# Results for crystals of the CdI2 type: minimum optical phonon frequency and lattice parameter a

Using VASP 6.6.1 and LDA, we obtained the minimum optical phonon frequency and lattice parameter a of 14 crystals of the CdI2 type, listed in the table that follows.

```
crystal  min. optical phonon at Γ (cm⁻¹)   a (Å)
Ta2W                                 126  4.5269
TiMo2                                201  4.3460
ZrTe2                                103  3.8474
HfTe2                                106  3.8388
SiTe2                                 83  3.7284
TiTe2                                104  3.6714
ZrS2                                 164  3.5990
HfS2                                 155  3.5560
In2Au                                 70  3.4729
TaSe2                                159  3.4071
Al2Cd                                 59  2.8937
ZnAl2                                 92  2.7775
MnFe2                                156  2.4008
MnCo2                                134  2.3935
```

We find no clear relation between the minimum optical phonon frequency and the lattice parameter a in this table. For TiTe2 3.6714 Å, ZrTe2 3.8474 Å, HfTe2 3.8388 Å, which differ only in one element taken further down the same group, the lattice parameter a follows no single direction. For HfS2 and MnFe2 the minimum optical phonon frequency is nearly the same, 155 cm⁻¹ and 156 cm⁻¹, whereas the lattice parameter a differs clearly: 3.5560 Å for HfS2 and 2.4008 Å for MnFe2.